Crystals that contain arsenic: formation energy, volume per atom and density

Below are formation energy, volume per atom and density of 18 crystals that contain arsenic. The values come from PBE+D3(BJ) calculations run in VASP 6.6.1. Unlike the other columns, mean atomic mass is fixed by the formula.

| crystal | structure | mean atomic mass (u) | formation energy (eV/atom) | volume per atom (Å³) | density (g/cm³) |
|---|---|---|---|---|---|
| SbAsPN | P3m1 | 60.4 | 0.63 | 20.24 | 5.0 |
| InBAs2 | R3 | 68.9 | 0.39 | 21.97 | 5.2 |
| AlB2As3 | P-6m2 | 45.6 | 0.29 | 17.58 | 4.3 |
| GaB3As2N2 | Imm2 | 35.0 | 0.20 | 15.46 | 3.8 |
| SiPbAs2 | R3m | 96.3 | 0.16 | 28.34 | 5.6 |
| AlBiAsP | P3m1 | 85.5 | −0.04 | 26.92 | 5.3 |
| GaAs | rock salt | 72.3 | −0.05 | 18.79 | 6.4 |
| As4P3Br3 | Cm | 63.2 | −0.11 | 24.95 | 4.2 |
| Sb3AsTe4Se2 | Pm | 110.9 | −0.12 | 28.50 | 6.5 |
| Sb2As2Te3S3 | Cm | 87.2 | −0.12 | 25.28 | 5.7 |
| CuBiAsCl | P3m1 | 95.7 | −0.18 | 26.70 | 6.0 |
| CdHgAsI | P3m1 | 128.7 | −0.20 | 33.99 | 6.3 |
| TaSbAs2Cl2 | P-6m2 | 87.2 | −0.21 | 20.84 | 7.0 |
| NbSbAs2Cl2 | P-6m2 | 72.6 | −0.23 | 21.09 | 5.7 |
| TaPtAs2Br2 | Pm | 114.3 | −0.34 | 22.31 | 8.5 |
| ScAsTe2Se2 | P-6m2 | 88.8 | −0.50 | 24.86 | 5.9 |
| MgCdAsCl | P3m1 | 61.8 | −0.55 | 27.78 | 3.7 |
| CdHgAsF | P-6m2 | 101.7 | −0.62 | 23.28 | 7.3 |

At the top of the density range is TaPtAs2Br2 with 8.5 g/cm³. At the bottom is MgCdAsCl with 3.7 g/cm³. The table shows a tendency for mean atomic mass to follow density. Crystals with a higher density mostly have a higher mean atomic mass. The tendency does not hold for GaAs and SiPbAs2. Despite a higher density (6.4 g/cm³ against 5.6 g/cm³), GaAs has a lower mean atomic mass, 72.3 u against 96.3 u. SiPbAs2 is less dense than GaAs although its atoms are heavier. The reason is space: its volume per atom is 28.34 Å³, against 18.79 Å³ for GaAs. Density is mean atomic mass over volume per atom, so the extra room decides it. The same break in the trend shows for TaSbAs2Cl2 and CdHgAsI. The density of TaSbAs2Cl2 is higher, 7.0 g/cm³ against 6.3 g/cm³, while its mean atomic mass (87.2 u) is lower than that of CdHgAsI (128.7 u). The volume per atom of CdHgAsI is 33.99 Å³, compared with 20.84 Å³ for TaSbAs2Cl2. This is why CdHgAsI ends up less dense although its atoms are heavier. Density is mean atomic mass over volume per atom. With density of 6.4 g/cm³ and 6.5 g/cm³, GaAs and Sb3AsTe4Se2 are near twins in that respect. In mean atomic mass they differ: 72.3 u and 110.9 u. The 3 crystals that contain boron have a mean density of 4.4 g/cm³. The others average 5.9 g/cm³. These calculations do not show whether every one of these crystals can be made. Some exist only on paper.